# Table of crystals of four elements with density of states near the Fermi level and Fermi velocity

Below are 11 crystals of four elements. The columns give their density of states near the Fermi level and Fermi velocity. These values come from PBE calculations in Elk 10.4.9. The geometry of each crystal was first relaxed with r2SCAN. The mean atomic mass is not a calculated result. It follows from the formula.

| crystal | structure | mean atomic mass (u) | DOS within 0.2 eV of the Fermi level (states/eV per atom) | mean Fermi velocity (×10⁵ m/s) |
|---|---|---|---|---|
| TaNbCN | P4/mmm | 74.97 | 0.410 | 8.22 |
| HfNbCN | P4/mmm | 74.35 | 0.353 | 8.15 |
| TiTaCN | P4/mmm | 63.71 | 0.348 | 7.90 |
| ZrNbCN | P4/mmm | 52.54 | 0.371 | 7.79 |
| CdSnTeS | P4/mmm | 97.69 | 0.173 | 7.56 |
| HgSnTeS | P4/mmm | 119.74 | 0.260 | 7.51 |
| TiNbCN | P4/mmm | 41.70 | 0.373 | 7.41 |
| NbMoCN | P4/mmm | 53.72 | 0.562 | 6.07 |
| TaVCN | P4/mmm | 64.48 | 0.559 | 5.14 |
| TaPtIrW | Pmm2 | 188.02 | 0.673 | 4.17 |
| TaRuCN | P4/mmm | 77.01 | 0.683 | 3.85 |

Crystals with a higher density of states near the Fermi level mostly have a lower Fermi velocity. This is a tendency, not a strict rule. Compare TaNbCN with HgSnTeS. The density of states near the Fermi level is higher for TaNbCN, at 0.410 states/eV per atom against 0.260 states/eV per atom. The Fermi velocity of TaNbCN, 8.22 ×10⁵ m/s, is nevertheless higher than that of HgSnTeS, 7.51 ×10⁵ m/s.